The table lists the Young's modulus, bulk modulus and Poisson's ratio of 10 crystals that contain carbon, calculated with PET-OMat-S in UPET.

<table>
<tr><th>crystal</th><th>Young's modulus (GPa)</th><th>bulk modulus (GPa)</th><th>Poisson's ratio</th></tr>
<tr><td>Nb4CN3 (Pm-3m)</td><td>297.9</td><td>275.22</td><td>0.320</td></tr>
<tr><td>HfNb2C3 (Immm)</td><td>418.2</td><td>268.10</td><td>0.240</td></tr>
<tr><td>HfNbC2 (P4/mmm)</td><td>434.2</td><td>257.75</td><td>0.219</td></tr>
<tr><td>Nb4C4N (Cm)</td><td>361.5</td><td>225.98</td><td>0.233</td></tr>
<tr><td>SnC4 (R3m)</td><td>172.5</td><td>200.13</td><td>0.356</td></tr>
<tr><td>Hf3Ti3Al6C10 (P-3m1)</td><td>348.8</td><td>196.11</td><td>0.204</td></tr>
<tr><td>TiCrSiC3 (P3m1)</td><td>165.9</td><td>167.20</td><td>0.335</td></tr>
<tr><td>ZrHfInC (P-6m2)</td><td>192.6</td><td>116.55</td><td>0.225</td></tr>
<tr><td>CsAlC2O6 (R-3)</td><td>76.7</td><td>58.60</td><td>0.282</td></tr>
<tr><td>CaAs2C (R-3m)</td><td>13.3</td><td>26.44</td><td>0.416</td></tr>
</table>

On the whole, the Poisson's ratio falls as the Young's modulus rises, though the trend admits exceptions. One departure from the trend concerns HfNb2C3 and Hf3Ti3Al6C10. The Young's modulus is 418.2 GPa for HfNb2C3 and 348.8 GPa for Hf3Ti3Al6C10, while the Poisson's ratio is 0.240 and 0.204 respectively, so the Poisson's ratio of HfNb2C3 is higher. SnC4 is a further exception when compared with CsAlC2O6. Its Young's modulus is higher, 172.5 GPa versus 76.7 GPa, but its Poisson's ratio is higher, 0.356 versus 0.282.